**Overview of the calculated band gaps of crystals that contain bromine**

For 17 crystals that contain bromine, the band gaps were calculated with PBEsol using FLEUR, and the results are given in the table. Prior to these calculations, the structures were relaxed with r2SCAN. The column of mean atomic masses is given by the formula of each crystal rather than by the calculations.

```
crystal,structure,band gap (eV),mean atomic mass (u)
Ca2AuBrO2,R-3m,2.8,64.8
CuAgBr2,P4/mmm,0.0,82.8
AgBr,rock salt,0.5,93.9
Ag3SBr,R32,0.3,87.1
Cs2Sn2IBr4Cl,P4/mmm,0.5,98.5
BiBr3,P6_3/m,2.6,112.2
Zn2SbBr,R-3m,0.0,83.1
Cs2CuPbBr6,Fm-3m,0.0,101.6
CsPbBrCl2,P4/mmm,1.6,98.2
Na2TeBr6,Fm-3m,1.8,72.6
CsPbBr2Cl,P4/mmm,1.6,107.1
CsPbI2Br,Pmmm,2.2,134.8
CsGeI2Br,Pmmm,1.5,107.8
CsAg2BrCl2,Cmcm,2.1,83.2
TlCu2Br3,Cmcm,1.7,95.2
LaBr3,P6_3/m,3.0,94.7
Mg2SbBr,R-3m,0.0,62.6
```

No clear relation between band gap and mean atomic mass is apparent in this table.